### Calculated maximum zone-centre phonon frequency without LO shift and minimum optical phonon frequency of crystals that contain oxygen

For 16 crystals that contain oxygen, the maximum zone-centre phonon frequency without LO shift and minimum optical phonon frequency were calculated with SevenNet-l3i5 using SevenNet 0.13.0, and the results are collected in the table below.

| crystal | structure | max. phonon at Γ, no LO shift (cm⁻¹) | min. optical phonon at Γ (cm⁻¹) |
|---|---|---|---|
| ZrSnO4 | Cmmm | 727.35 | 126.6 |
| LiNiBrO6 | P312 | 633.88 | 79.0 |
| LaTi2TaO8 | I-4m2 | 844.67 | 77.5 |
| Sr3Fe2CoO6 | P4/mmm | 413.62 | 74.4 |
| ZnCuO2 | Pmc2_1 | 454.75 | 49.6 |
| TaGaO4 | Cmc2_1 | 939.13 | 39.1 |
| SrHf2PbO6 | Amm2 | 726.64 | -37.0 |
| BaSrTiO4 | I4mm | 529.28 | -82.2 |
| Nd2VCrO6 | P4/mmm | 650.77 | -97.1 |
| TaFePb4O8 | Cmmm | 776.40 | -125.8 |
| SrCaNb2O6 | P4/mmm | 665.50 | -140.0 |
| FePb2TeO6 | Fm-3m | 709.12 | -166.2 |
| BaCaGaRuO6 | F-43m | 728.44 | -173.2 |
| SrCaHfPbO6 | F-43m | 816.29 | -203.9 |
| TaInSn2O6 | P4/mmm | 764.24 | -209.8 |
| TiGeO3 | cubic perovskite | 555.97 | -282.7 |

At 939.13 cm⁻¹, the maximum zone-centre phonon frequency without LO shift of TaGaO4 is the highest in the set. At the other end, Sr3Fe2CoO6 has a maximum zone-centre phonon frequency without LO shift of 413.62 cm⁻¹. In this table, the minimum optical phonon frequency and the maximum zone-centre phonon frequency without LO shift show no clear relationship. Although the minimum optical phonon frequency of LiNiBrO6 (79.0 cm⁻¹) is close to that of LaTi2TaO8 (77.5 cm⁻¹), their maximum zone-centre phonon frequency without LO shift differs markedly: 633.88 cm⁻¹ against 844.67 cm⁻¹. By convention, imaginary phonon frequencies are reported here with a minus sign. Their presence shows that the structure, as it stands, is not stable. Calculations of this kind do not show whether all of these crystals can be made, and some of them exist only on paper.